**Calculated band gaps for crystals of space group R3m**

We calculated the band gaps of 10 crystals of space group R3m with PBEsol, using PySCF, and list them in the table. The crystal structures had been relaxed beforehand with a different method, r2SCAN. The mean atomic mass in the table is not a result of the calculations but follows directly from the formula.

| crystal | band gap (eV) | mean atomic mass (u) |
|---|---|---|
| Ge2Sn3C3 | 0.00 | 67.18 |
| SiGeSn2 | 0.00 | 84.53 |
| AlInSbAs | 0.00 | 84.62 |
| Ge4Sn3C | 0.00 | 82.33 |
| GaHgSbTe | 0.00 | 129.92 |
| Sn4Se3S5 | 0.60 | 72.67 |
| AlInAsP | 0.69 | 61.92 |
| ZnPbS2 | 0.72 | 84.17 |
| Ga2AsP | 0.84 | 61.34 |
| AlSbO3 | 3.01 | 39.35 |

On the whole, the band gap is smaller where the mean atomic mass is higher, although the rule is not strict. One exception is ZnPbS2, which has a higher mean atomic mass than Ge2Sn3C3 (84.17 u against 67.18 u) but a larger band gap (0.72 eV against 0.00 eV). Among the crystals, 3 contain aluminium. Their band gap averages 1.23 eV, while that of the others averages 0.31 eV.